Here the calculated interlayer binding energy, mean nearest-neighbour distance and band gap are shown for 10 sheets that contain selenium. The values come from rev-vdW-DF2 calculations carried out in Quantum ESPRESSO.

| crystal | form | binding energy of the two layers (J/m²) | mean nearest-neighbour distance (Å) | band gap (eV) |
|---|---|---|---|---|
| HgGeSe2 | turned 180°, Se over Hg | 0.287 | 2.6238 | 0.00 |
| SnSeS | parallel, Se over Sn | 0.240 | 2.6454 | 0.60 |
| HfSeS | turned 180°, Se over S | 0.196 | 2.5878 | 0.67 |
| MoTeSe | turned 180°, Te over a hollow | 0.309 | 2.6066 | 0.75 |
| MoSeS | turned 180°, S over Se | 0.239 | 2.4539 | 0.95 |
| In2SeS | parallel, S over In | 0.250 | 2.6051 | 1.03 |
| GeSe | turned 180°, Ge over a hollow | 0.236 | 2.5538 | 1.12 |
| MoSe2 | turned 180°, Se over Mo | 0.344 | 2.5359 | 1.20 |
| WSe2 | parallel, Se over W | 0.330 | 2.5429 | 1.36 |
| GaSe | turned 180°, Se over Se | 0.159 | 2.4654 | 1.51 |

The band gap ranges from 0.00 eV for HgGeSe2 to 1.51 eV for GaSe. In this table, a larger band gap mostly goes along with a smaller mean nearest-neighbour distance. MoSeS and WSe2 are one counterexample. The band gap of WSe2 (1.36 eV) is larger than that of MoSeS (0.95 eV), but the mean nearest-neighbour distance of WSe2 (2.5429 Å) is larger than that of MoSeS (2.4539 Å).